We calculated the ionisation energy and electron affinity of 11 films with (010) faces with PBEsol in GPAW. The table collects the results. All crystal structures were relaxed beforehand with PBE.

| crystal | crystal structure | film | ionisation energy (eV) | electron affinity (eV) |
|---|---|---|---|---|
| LiNO2(010) | Imm2 | 12.9 Å | 6.73 | 4.9 |
| NaNO2(010) | Imm2 | 13.7 Å | 6.25 | 4.3 |
| TiSnO4(010) | Cmmm | 10.1 Å | 7.18 | 5.9 |
| MgV2O6(010) | C2/m | 5.2 Å | 7.65 | 5.2 |
| RuP4(010) | P-1 | 13.2 Å | 5.21 | 5.1 |
| Zn3Te2S(010) | Cm | 12.6 Å | 5.28 | 3.9 |
| AlGaInP3(010) | Imm2 | 8.0 Å | 5.40 | 4.2 |
| Sr2Si(010) | Pnma | 10.3 Å | 2.62 | 2.5 |
| AlGa2As2P(010) | Imm2 | 4.0 Å | 5.39 | 3.6 |
| GeSnSb2Te5(010) | Cm | 6.2 Å | 4.48 | 3.8 |
| ZnHg2Se2S(010) | Cm | 8.5 Å | 5.63 | 4.7 |

Of all entries, MgV2O6(010) has the highest ionisation energy and Sr2Si(010) the lowest ionisation energy, with 7.65 eV and 2.62 eV. A higher ionisation energy mostly goes with a larger electron affinity. Against this tendency, NaNO2(010) has a higher ionisation energy than RuP4(010) (6.25 eV and 5.21 eV) and still a smaller electron affinity (4.3 eV and 5.1 eV). Crystals that contain oxygen (4 in the table) average 6.95 eV in ionisation energy, the others 4.86 eV.